Using VASP 6.6.1 with PBEsol, the mean nearest-neighbour distance, density of states near the Fermi level and work function were calculated for 8 films that contain silicon, and the results are gathered in the table.

```
crystal,crystal structure,film,mean nearest-neighbour distance (Å),DOS within 0.2 eV of the Fermi level (states/eV per atom),work function (eV)
LaYSi(100),I4/mmm,4.4 Å,2.8972,1.41,2.74
WSi2(001),I4/mmm,15.6 Å,2.5663,0.38,4.53
Ni3Pt2Si5(010),–,"8 Å, Pt at the surface",2.3188,0.22,5.05
ZnRu2Si(110),P4/mmm,8.2 Å,2.4899,1.03,4.82
VSi2(0001),P6_222,10.6 Å,2.4657,0.89,4.21
AlNi2Si(110),–,"8 Å, Si at the surface",2.4104,0.44,5.04
NbWSi2Ge2(100),–,"8 Å, Ge at the surface",2.6094,0.59,4.41
NiPtSi(110),half-Heusler,9.7 Å,2.3420,0.42,5.13
```

Looking down the table, the crystals with a larger mean nearest-neighbour distance mostly show a smaller work function. Still, there are departures from the trend, such as WSi2(001) and VSi2(0001). Here WSi2(001) has the larger mean nearest-neighbour distance, at 2.5663 Å against 2.4657 Å, while its work function is larger, at 4.53 eV against 4.21 eV. The work function spans from 2.74 eV for LaYSi(100) up to 5.13 eV for NiPtSi(110). The mean work function is 5.07 eV among the 3 crystals that contain nickel and 4.14 eV among the rest.